# Crystals of space group I-4m2 that contain oxygen, calculated maximum atomic spin moments

Calculations with PBE+U in VASP 6.6.1 gave maximum atomic spin moments for 13 crystals of space group I-4m2 that contain oxygen, as tabulated below. The mean atomic mass is not a calculated result. It follows from the formula.

```
crystal      max. spin moment of an atom (μB)  mean atomic mass (u)
CaZrV2O8                                  0.0                 30.10
LiMnNi4O8                                 4.2                 30.33
Mn5CuO8                                   4.5                 33.30
MgMnCr4O8                                 4.6                 29.66
Sr4Mn6WO16                                3.9                 41.48
V4FeCoO8                                  3.7                 31.90
Co4SO7                                    2.5                 31.65
YV2BiO8                                   0.0                 43.98
MnZnCr4O8                                 4.6                 32.59
MnAl4FeO8                                 4.6                 24.76
MgFeCo4O8                                 3.7                 31.71
GdYV2O8                                   6.8                 39.67
Ca4Cr6CoO16                               3.5                 29.16
```

For CaZrV2O8 and MgMnCr4O8, mean atomic mass is nearly equal at 30.10 u and 29.66 u, while maximum atomic spin moment differs clearly, 0.0 μB against 4.6 μB. In this table, mean atomic mass and maximum atomic spin moment show no clear relation.